This table gives calculated values of the shear modulus, formation energy and elastic constant C44 for 11 crystals that contain hydrogen, obtained with PET-OMAD-S in UPET 0.3.1.

| crystal | structure | shear modulus (GPa) | formation energy (eV/atom) | C44 (GPa) |
|---|---|---|---|---|
| Ba5Ge3H | I4/mcm | 11 | −0.5272 | 10.72 |
| Mg2AsH | P4/mmm | 35 | −0.4212 | 20.73 |
| SrHCl | P6_3/mmc | 32 | −1.5807 | 29.31 |
| SrGa2H2 | P-3m1 | 37 | −0.4676 | 41.35 |
| ScBiH6 | Fm-3m | 16 | 0.2453 | 4.54 |
| Sr2HN | R-3m | 47 | −0.7102 | 52.25 |
| Ba2HgH6 | I4/mmm | 21 | −0.3334 | 26.05 |
| Ca2ZnH6 | I4/mmm | 35 | −0.3998 | 38.38 |
| Zn2AsH | P4/mmm | 30 | 0.1225 | 24.69 |
| CsRbH2 | P4/mmm | 8 | −0.1835 | 6.27 |
| K2HCl | R-3m | 10 | −1.0946 | 12.08 |

With some exceptions, the crystals with higher shear moduli are also those with higher elastic constants C44. Mg2AsH and Ba2HgH6 run against this tendency. Although the shear modulus of Mg2AsH is higher, 35 GPa as against 21 GPa, its elastic constant C44 (20.73 GPa) is lower than that of Ba2HgH6 (26.05 GPa). The elastic constant C44 is highest for Sr2HN (52.25 GPa) and lowest for ScBiH6 (4.54 GPa).